Defect formation energy and gap between filled and empty levels of oxygen vacancies in crystals that contain oxygen

This table contains calculated values of the defect formation energy and gap between filled and empty levels for 13 oxygen vacancies in crystals that contain oxygen. The calculations were made with PBEsol in VASP.

| crystal | crystal structure | defect | defect formation energy (eV) | gap between filled and empty levels (eV) |
|---|---|---|---|---|
| Mg2ZnO3 | C2/m | O vacancy (next to 3 Mg and 3 Zn), −1% biaxial strain in the (11-20) plane, cell of 23 atoms | 5.31 | 1.98 |
| ZnWO4 | P2/c | O vacancy (3-fold site), cell of 23 atoms | 4.91 | 1.44 |
| MgMoH2O5 | P-1 | O vacancy (site 3 of 5), cell of 35 atoms | 5.34 | 1.07 |
| NaSr2ClO6 | Fm-3m | O vacancy, cell of 39 atoms | 1.38 | 1.04 |
| Mg3Zn5O8 | Pm | O vacancy (site 3 of 8), cell of 31 atoms | 5.40 | 1.03 |
| Bi2SO2 | I4/mmm | O vacancy, cell of 24 atoms | 3.43 | 0.75 |
| Ga2CdSnO6 | P-3m1 | O vacancy (next to 3 Sn), cell of 29 atoms | 3.65 | 0.32 |
| LaTaO4 | Cmc2_1 | O vacancy (site 2 of 4), cell of 23 atoms | 6.47 | 0.30 |
| ZrHf2TiO8 | Cmmm | O vacancy (next to 2 Hf and 1 Zr), cell of 23 atoms | 6.80 | 0.20 |
| KNbO3 | Amm2 | O vacancy (5-fold site), cell of 29 atoms | 5.49 | 0.00 |
| TaAlPb2O6 | Pmm2 | O vacancy (site 4 of 5), cell of 39 atoms | 5.73 | 0.00 |
| Ca3SnO | Pm-3m | O vacancy, cell of 34 atoms | 6.77 | 0.00 |
| HfTi2GeO8 | Cmm2 | O vacancy (site 2 of 4), cell of 23 atoms | 5.60 | 0.00 |

Where the defect formation energy is higher, the gap between filled and empty levels is usually smaller. The O vacancy in Mg2ZnO3 does not follow this tendency. Compared with the O vacancy in NaSr2ClO6, it has the higher defect formation energy (5.31 eV against 1.38 eV), but the larger gap between filled and empty levels (1.98 eV against 1.04 eV).

A further exception is found for the O vacancy in MgMoH2O5 and the O vacancy in Bi2SO2: the defect formation energy of the O vacancy in MgMoH2O5 is higher (5.34 eV against 3.43 eV), yet its gap between filled and empty levels is larger than that of the O vacancy in Bi2SO2 (1.07 eV against 0.75 eV). The mean gap between filled and empty levels is 1.48 eV for the 3 crystals that contain zinc and 0.37 eV for all others in the table.

The energies listed are for neutral defects. Atoms are taken as exchanged with the pure elements.